## A table of mean nearest-neighbour distance and energy above the bulk for single layers

In the table that follows, each of 10 single layers is listed with its mean nearest-neighbour distance and energy above the bulk, as calculated in UPET with PET-OMAD-S+D3(BJ).

```
crystal      mean nearest-neighbour distance (Å)  energy above the bulk (J/m²)
GaInS2                                    2.4197                          0.46
In3Se2S                                   2.5686                          0.48
NbAlBr2N2                                 2.1749                          0.54
BiSbS3                                    2.6873                          0.55
HfSnSe2S2                                 2.5790                          0.57
Bi3SbTe3Se3                               2.8810                          0.68
ScSbTeSe2                                 2.7684                          0.86
MoS2                                      2.3829                          0.87
W2Mo2SeS7                                 2.3952                          0.89
TaIrTe4                                   2.6902                          0.97
```

Sorting the crystals by energy above the bulk leaves the mean nearest-neighbour distance scattered, so within this table the two are not clearly related.